**Results for crystals of three elements: minimum direct gap and effective electron mass**

Listed below are the calculated minimum direct gap and effective electron mass of 13 crystals of three elements. All values come from PBEsol calculations carried out in the unnamed plane-wave code.

| crystal | structure | minimum direct gap (eV) | electron mass (mₑ) |
|---|---|---|---|
| Zn6TeS5 | C2 | 1.6 | 0.154 |
| Al5GaN6 | P31m | 3.7 | 0.287 |
| Zn2SeS | R3m | 1.4 | 0.135 |
| NaLi2F3 | Immm | 7.5 | 0.714 |
| Al3InN4 | P3m1 | 1.4 | 0.254 |
| ScAgO2 | R-3m | 2.7 | 0.587 |
| Ge2SiN4 | Pm | 2.8 | 0.329 |
| Zr2SnO6 | C2 | 3.8 | 0.920 |
| Na2Ag3Cl5 | C2/m | 1.7 | 0.315 |
| YScO3 | Pmn2_1 | 2.2 | 0.694 |
| SnPI | Cm | 0.5 | 0.225 |
| Zr3HfO8 | I-42m | 4.1 | 0.784 |
| In2CdTe4 | I-4 | 0.8 | 0.085 |

- On the whole, a larger effective electron mass goes together with a larger minimum direct gap in this table.
- An exception is found in YScO3 and Al5GaN6: although the effective electron mass of YScO3 is larger (0.694 mₑ against 0.287 mₑ), its minimum direct gap is smaller than that of Al5GaN6 (2.2 eV against 3.7 eV).
- The minimum direct gap is largest for NaLi2F3, at 7.5 eV, and smallest for SnPI, at 0.5 eV.